## Table of electron affinity and mean nearest-neighbour distance for films that contain arsenic

Here we look at 15 films that contain arsenic. Their electron affinity and mean nearest-neighbour distance were calculated with PBEsol in GPAW and are given in the table.

```
crystal            crystal structure                     film  electron affinity (eV)  mean nearest-neighbour distance (Å)
Sr2Zn2BiAsF2(100)                  –   8 Å, Bi at the surface                    2.75                               2.4552
KSnAs(10-10)                       –   7 Å, As at the surface                    2.78                               2.8440
AlGa2As2P(11-20)                P3m1                    4.0 Å                    3.78                               2.3631
CdAs(010)                       Pbca                    3.9 Å                    3.79                               2.5629
Al4As3P(010)                      Cm                    7.9 Å                    3.97                               2.3907
GaIn2As3(11-20)                 P3m1                    8.4 Å                    4.00                               2.5344
AlIn2As3(010)                   Imm2                   12.6 Å                    4.06                               2.5198
BaZn2As2(101)                      –  12 Å, As at the surface                    4.12                               2.6609
LiAsSe2(010)                      Cc                    5.4 Å                    4.40                               2.4364
Al2GaAs3(100)                  I-4m2                   10.0 Å                    4.53                               2.4466
Ga3In2SbAs4(010)                  Cm                    6.3 Å                    4.70                               2.5100
Ga3SbAs2(11-20)                 P3m1                    6.2 Å                    4.78                               2.4904
AlInSbAs(11-20)                  R3m                    6.4 Å                    4.85                               2.5702
TaNbAs2(010)                    Imm2                    3.4 Å                    4.92                               2.5039
Al3As2P(010)                    Imm2                    6.0 Å                    5.17                               2.4027
```

The largest electron affinity belongs to Al3As2P(010) (5.17 eV). The smallest electron affinity belongs to Sr2Zn2BiAsF2(100) (2.75 eV). In this table the mean nearest-neighbour distance and the electron affinity are not related in any clear way.